### Calculated minimum optical phonon frequency and maximum zone-centre phonon frequency without LO shift of crystals with the hcp structure

Listed here are 18 crystals with the hcp structure with their minimum optical phonon frequency and maximum zone-centre phonon frequency without LO shift. The values come from calculations with PBE, run in VASP 6.6.1.

\begin{tabular}{lrr}
\hline
crystal & min. optical phonon at Γ (cm⁻¹) & max. phonon at Γ, no LO shift (cm⁻¹) \\
\hline
In & 30.80 & 101.30 \\
Cs & 11.35 & 33.61 \\
Re & 69.39 & 111.28 \\
Rb & 18.34 & 46.21 \\
Ni & 131.12 & 283.88 \\
Ru & 188.17 & 252.90 \\
Yb & 35.35 & 75.07 \\
Sn & 16.75 & 85.63 \\
Sr & 41.20 & 90.05 \\
Ir & 118.75 & 194.60 \\
Sm & 48.26 & 85.51 \\
Hf & 81.11 & 96.22 \\
Nb & -72.27 & 238.37 \\
Be & 470.63 & 696.89 \\
Na & 51.13 & 121.99 \\
Rh & 148.25 & 237.87 \\
Pd & 66.18 & 206.43 \\
K & 29.84 & 72.83 \\
\hline
\end{tabular}

A higher minimum optical phonon frequency goes, on the whole, with a higher maximum zone-centre phonon frequency without LO shift. Against the trend, Sm combines a higher minimum optical phonon frequency than Nb (48.26 cm⁻¹ versus -72.27 cm⁻¹) with a lower maximum zone-centre phonon frequency without LO shift (85.51 cm⁻¹ versus 238.37 cm⁻¹). The maximum zone-centre phonon frequency without LO shift ranges from 33.61 cm⁻¹ for Cs to 696.89 cm⁻¹ for Be.

A negative value in the phonon table marks an imaginary frequency. The presence of one means this form of the structure is not stable.